The table below lists the mean nearest-neighbour distance and transverse speed of sound of 8 crystals that contain zinc, calculated with MACE-MPA-0 in MACE.

```
crystal          structure  mean nearest-neighbour distance (Å)  transverse speed of sound (km/s)
CsZn2          cubic Laves                                 3.39                             1.078
Mg2ZnHgTe2S2          Fmm2                                 2.54                             1.863
Zn5Te4S                R3m                                 2.59                             1.995
ZnSiSbAs        I2_12_12_1                                 2.49                             2.251
ZrZn2          cubic Laves                                 2.76                             2.629
Zn3Be3TeSe3S2         P31m                                 2.27                             2.763
MgZn7S8               P3m1                                 2.36                             2.787
Zn4Si3GeN8              P1                                 1.84                             4.574
```

The transverse speed of sound ranges from 1.078 km/s for CsZn2 to 4.574 km/s for Zn4Si3GeN8. Crystals with a higher transverse speed of sound tend to have a smaller mean nearest-neighbour distance. Comparing ZrZn2 with Mg2ZnHgTe2S2 gives a counterexample. The transverse speed of sound is higher for ZrZn2 (2.629 km/s against 1.863 km/s), while the mean nearest-neighbour distance is larger (2.76 Å against 2.54 Å).